# Worked example: the densities of crystals that contain nitrogen

For 14 crystals that contain nitrogen, the densities were computed with rev-vdW-DF2. The program used was CP2K 2026.2. The table summarises the results. Only the mean atomic mass is not a calculated quantity here, as it follows from the formula.

| crystal | mean atomic mass (u) | density (g/cm³) |
|---|---|---|
| CaCN2 (R-3m) | 20 | 2.27 |
| AlB2PN2 (I-4m2) | 18 | 3.15 |
| BN (zinc blende) | 12 | 3.46 |
| ScNbN2Cl2 (P-6m2) | 39 | 3.88 |
| Sc3Al2InN6 (P31m) | 32 | 4.07 |
| Nb3Al3N8 (Pm) | 34 | 4.14 |
| Si3Ge3N8 (P-6) | 30 | 4.24 |
| Nb3Al2GaN8 (Pm) | 37 | 4.42 |
| GaInSbN (Pmm2) | 80 | 6.08 |
| YInN2 (P4/mmm) | 58 | 6.85 |
| SiGe4PbN8 (C2/m) | 46 | 6.90 |
| TiTaCN (R3m) | 64 | 10.24 |
| TaRuN2 (P-6) | 78 | 11.57 |
| HfN (NiAs type) | 96 | 13.43 |

- In most cases, a crystal whose mean atomic mass is higher also has a density that is higher.
- The trend does not hold for ScNbN2Cl2 and Si3Ge3N8. Although the mean atomic mass of ScNbN2Cl2 is higher (39 u compared with 30 u), its density of 3.88 g/cm³ is lower than the 4.24 g/cm³ of Si3Ge3N8.
- ScNbN2Cl2 is less dense than Si3Ge3N8 even though its atoms are heavier. The reason is that they take up more room, with a volume per atom of 16.9 Å³ against 11.6 Å³. Density is the mean atomic mass divided by the volume per atom, so the larger volume more than offsets the heavier atoms.
- Another exception is found when CaCN2 is compared with BN. The mean atomic mass of CaCN2 is higher, at 20 u compared with 12 u for BN, but its density of 2.27 g/cm³ is lower than the value of 3.46 g/cm³ for BN.
- Although the atoms of CaCN2 are heavier on average than those of BN, CaCN2 has the lower density. This follows from the volumes per atom, 14.6 Å³ for CaCN2 and 6.0 Å³ for BN. Density equals mean atomic mass divided by volume per atom, and here the larger volume outweighs the larger mass.
- Of the crystals in the table, HfN has the highest density, 13.43 g/cm³, and CaCN2 has the lowest, 2.27 g/cm³.